### Crystals that contain caesium compared by elastic constant C44, density and bulk modulus

For 18 crystals that contain caesium, we calculated elastic constant C44, density and bulk modulus with PET-MAD-S 1.6, using UPET 0.3.1. The results are given in the following table.

```
crystal                 C44 (GPa)  density (g/cm³)  bulk modulus (GPa)
Cs4TiSnCl12 (P4/mmm)            8              3.3               11.29
CsRbBr2 (R-3m)                 10              3.5               11.46
CsKICl (R3m)                   11              3.2               13.45
CsNaGeBr6 (F-43m)               5              3.7               14.65
Cs4SnS4 (P-43m)                 8              3.7               14.92
Cs2LiGaH6 (P-3m1)               8              3.6               18.00
Cs2ClF (R-3m)                  14              3.9               18.52
CsNaGeH6 (F-43m)                7              2.7               20.19
Cs2TiAg2Te4 (P4_2/mcm)         11              5.4               20.46
Cs2LiLaCl6 (Fm-3m)             12              3.4               20.97
CsAgClF (P4/mmm)                5              4.1               21.52
Cs2AuAsCl6 (P4/mmm)             9              4.3               27.06
CsRbHfF6 (P3m1)                14              5.2               27.42
CsRbZrF6 (P3m1)                14              4.2               27.54
CsTlF2 (P4/mmm)                 9              6.3               30.17
CsYCdN2 (P-4m2)                 6              4.8               40.94
CsCd4AsN2 (P4/mmm)              3              6.4               42.14
CsW2S6 (Fd-3m)                 47              4.7               76.41
```

Of all entries, CsNaGeH6 shows the lowest density, 2.7 g/cm³, and CsCd4AsN2 the highest, 6.4 g/cm³. When the crystals are compared pairwise, the one with the higher density mostly has the higher bulk modulus too. An exception is found in Cs2TiAg2Te4 and CsRbZrF6. The density is 5.4 g/cm³ for Cs2TiAg2Te4 and 4.2 g/cm³ for CsRbZrF6, so Cs2TiAg2Te4 has the higher density, while its bulk modulus, 20.46 GPa, is lower than that of CsRbZrF6, 27.54 GPa.